**Maximum atomic spin moment, layer spacing and mean nearest-neighbour distance of sheets that contain manganese**

The maximum atomic spin moment, layer spacing and mean nearest-neighbour distance given below for 11 sheets that contain manganese were obtained from rVV10 calculations performed with the unnamed plane-wave code.

| crystal | form | max. spin moment of an atom (μB) | layer spacing (Å) | mean nearest-neighbour distance (Å) |
|---|---|---|---|---|
| MnFePBr | 4 layers | 2.443 | 5.863 | 2.34 |
| MnFeP2Te6 | 2 layers | 3.005 | 6.326 | 2.54 |
| MnCrAl2Cl4O4 | 2 layers | 3.235 | 7.797 | 2.05 |
| MnCl3 | 2 layers | 3.433 | 5.789 | 2.29 |
| Mn2SbPSe6 | 2 layers | 3.753 | 6.571 | 2.46 |
| MnSb2F12 | 2 layers | 4.144 | 8.352 | 1.95 |
| MnPSe3 | 2 layers | 4.239 | 6.759 | 2.34 |
| MnPS3 | 2 layers | 4.261 | 6.485 | 2.17 |
| MnNiBr2Cl2 | 2 layers | 4.323 | 6.076 | 2.52 |
| MnFeCl4 | 2 layers | 4.344 | 5.809 | 2.51 |
| MnZnCl4 | 2 layers | 4.352 | 5.794 | 2.51 |

We find no consistent trend linking the maximum atomic spin moment to the mean nearest-neighbour distance among the entries listed. Across the table, the maximum atomic spin moment is largest for MnZnCl4 (4.352 μB) and smallest for MnFePBr (2.443 μB). MnFeP2Te6 and MnNiBr2Cl2 have almost the same mean nearest-neighbour distance (2.54 Å and 2.52 Å) but clearly different values of maximum atomic spin moment (3.005 μB and 4.323 μB).